**The static permittivity, Poisson's ratio and refractive index of crystals that contain oxygen from calculation**

Each row of the table is one of 14 crystals that contain oxygen. The columns give the static permittivity, Poisson's ratio and refractive index. All entries were obtained with PBEsol in the unnamed code.

```
crystal	static relative permittivity	Poisson's ratio	long-wavelength refractive index
Lu4SO5 (C2)	18.0	0.33	2.197
ZrAl2O5 (Cmcm)	35.9	0.30	1.925
LuYV2O8 (I-4)	16.7	0.33	2.280
Y3NbO7 (Pnma)	25.3	0.26	2.198
In2SiGeO7 (Cm)	11.0	0.33	1.935
MgO (rock salt)	10.3	0.19	1.802
ZrO2 (P4_2/nmc)	51.7	0.33	2.364
NaH3SeO5 (Cc)	5.7	0.30	1.559
NaTaO3 (R3c)	138.3	0.29	2.272
TaNbV2O10 (Pm)	46.7	0.35	2.378
TiO2 (Fd-3m)	7.2	0.41	1.792
LuY3O6 (Cm)	20.0	0.36	2.129
NbTlO4 (P2/c)	26.7	0.35	2.564
Mg2GeSnO6 (R3)	11.0	0.27	1.957
```

A crystal's refractive index gives no clear hint of its Poisson's ratio in this set. No crystal in the table exceeds the Poisson's ratio of TiO2, which is 0.41. None falls below that of MgO, which is 0.19.